The table below holds the volume per atom and density for 7 crystals with the antifluorite structure that contain silicon. All values are computed with PBEsol in the unnamed plane-wave code.

```
crystal	volume per atom (Å³)	density (g/cm³)
Mg2Si	21.09	2.01
Si2Sn	22.58	4.29
Zn2Si	16.39	5.36
Cd2Si	21.46	6.52
Ni2Si	12.08	6.67
Pd2Si	15.07	8.85
Pt2Si	15.26	15.17
```

In this table Si2Sn reaches the largest volume per atom, 22.58 Å³, while Ni2Si has the smallest volume per atom, 12.08 Å³. On the whole, a higher density goes with a smaller volume per atom in this table. This does not hold for Pt2Si and Ni2Si: Pt2Si has the higher density of the two, 15.17 g/cm³ against 6.67 g/cm³, and still the larger volume per atom, 15.26 Å³ against 12.08 Å³. The heavier atoms of Pt2Si explain why it is denser than Ni2Si despite taking up more volume per atom. Their mean mass is 139.4 u, while that of Ni2Si is 48.5 u. Because density is mean atomic mass divided by volume per atom, this is the whole reason. Along Ni2Si 12.08 Å³, Pd2Si 15.07 Å³, Pt2Si 15.26 Å³, only one element changes, down a group, and each step raises the volume per atom.